Set out below are the mean nearest-neighbour distance and heat capacity at 300 K of 15 crystals that contain gallium. Every value was calculated with VASP, using PBEsol.

| crystal | structure | mean nearest-neighbour distance (Å) | isobaric heat capacity at 300 K (J/(K·mol of atoms)) |
|---|---|---|---|
| BaGaSiH | P3m1 | 2.1236 | 19.09 |
| GaRu | CsCl type | 2.5899 | 24.62 |
| GaAs | NiAs type | 2.6642 | 25.49 |
| LiGaSi | half-Heusler | 2.5291 | 22.06 |
| ScGaInN3 | P3m1 | 2.2061 | 20.55 |
| Al3GaAs3P | R3m | 2.4221 | 22.08 |
| AgGaS2 | I-42d | 2.3405 | 22.79 |
| GaCuS2 | I-42d | 2.2757 | 22.53 |
| LiGa2CuTe4 | I-4 | 2.5928 | 23.65 |
| LiGa2AgTe4 | I-4 | 2.6533 | 23.79 |
| Ga2HgS4 | I-4 | 2.3222 | 22.67 |
| AlGa3Sb4 | P-4m2 | 2.6516 | 23.63 |
| Ga3AlAs4 | P-43m | 2.4539 | 23.03 |
| SrGaSiH | P3m1 | 2.0975 | 19.00 |
| Ca3Ga3Ge2SnH3 | R3 | 2.0926 | 20.09 |

Taken as a whole, the table shows the heat capacity at 300 K increasing with the mean nearest-neighbour distance, albeit not in every case. The tendency does not hold for LiGaSi and AgGaS2. Although the mean nearest-neighbour distance of LiGaSi is larger (2.5291 Å as against 2.3405 Å), its heat capacity at 300 K of 22.06 J/(K·mol of atoms) is lower than the 22.79 J/(K·mol of atoms) of AgGaS2. A similar departure is seen for Al3GaAs3P relative to Ga2HgS4: with a mean nearest-neighbour distance of 2.4221 Å against 2.3222 Å, Al3GaAs3P has the larger value, and yet its heat capacity at 300 K is lower, 22.08 J/(K·mol of atoms) compared with 22.67 J/(K·mol of atoms) for Ga2HgS4. Averaged over the 3 crystals that contain hydrogen, the heat capacity at 300 K is 19.39 J/(K·mol of atoms), compared with 23.07 J/(K·mol of atoms) for the others. The heat capacity at 300 K is highest for GaAs, with 25.49 J/(K·mol of atoms), and lowest for SrGaSiH, with 19.00 J/(K·mol of atoms).